Table of effective electron mass, effective hole mass and band gap for crystals that contain bromine

The table lists the effective electron mass, effective hole mass and band gap of 7 crystals that contain bromine, calculated with MS2 in VASP. The geometries used here came from an earlier relaxation with PBEsol.

| crystal | structure | electron mass (mₑ) | hole mass (mₑ) | band gap (eV) |
|---|---|---|---|---|
| Cs4Pb4BrCl11 | Pm | 0.856 | 2.3 | 3.43 |
| CsPbBrCl2 | Pmn2_1 | 0.823 | 1.7 | 3.34 |
| YTlBr4 | Cmmm | 0.863 | 0.6 | 3.14 |
| Cs4Pb4Br11Cl | Pm | 0.723 | 1.6 | 3.13 |
| AgBi2S3Br | P2_1/m | 0.303 | 0.5 | 0.79 |
| Rb2Au2IBr5 | P1 | 0.146 | 0.2 | 0.39 |
| RbAuI2Br | P-1 | 0.119 | 0.2 | 0.30 |

Where the effective hole mass was larger, the band gap was usually larger too. This did not hold for Cs4Pb4Br11Cl and YTlBr4. Cs4Pb4Br11Cl had a larger effective hole mass (1.6 mₑ, against 0.6 mₑ for YTlBr4), and yet its band gap was smaller: 3.13 eV against 3.14 eV. Taken as a group, the 3 crystals that contain lead averaged 3.30 eV in band gap, the remaining ones 1.16 eV.